For 10 films with (001) faces I calculated the density of states near the Fermi level and work function with PBE, using VASP 6.6.1. The results are in the table below. Before these calculations, the structures had been relaxed with PBEsol.

| crystal | crystal structure | film | DOS within 0.2 eV of the Fermi level (states/eV per atom) | work function (eV) |
|---|---|---|---|---|
| YSb(001) | rock salt | 12.2 Å | 0.129 | 4.12 |
| HfSi2(001) | Cmcm | 9.1 Å | 0.341 | 4.32 |
| Ti4VCN4(001) | Immm | 22.3 Å | 0.442 | 3.31 |
| Ti2NbN3(001) | I4/mmm | 12.8 Å | 0.461 | 3.18 |
| MnAu2(001) | I4/mmm | 8.6 Å | 0.590 | 4.81 |
| ZrHfSi2(001) | – | 12 Å, Zr at the surface | 0.598 | 3.17 |
| TiB(001) | Pnma | 6.8 Å | 0.805 | 3.63 |
| Ti2Pd3(001) | Cmcm | 9.1 Å | 0.914 | 4.34 |
| Y4CrNi3(001) | – | 11 Å, Cr at the surface | 0.923 | 3.22 |
| Hf3Co2Ge3(001) | Cmcm | 6.6 Å | 0.975 | 4.47 |

Density of states near the Fermi level does not follow work function in any obvious way in these data.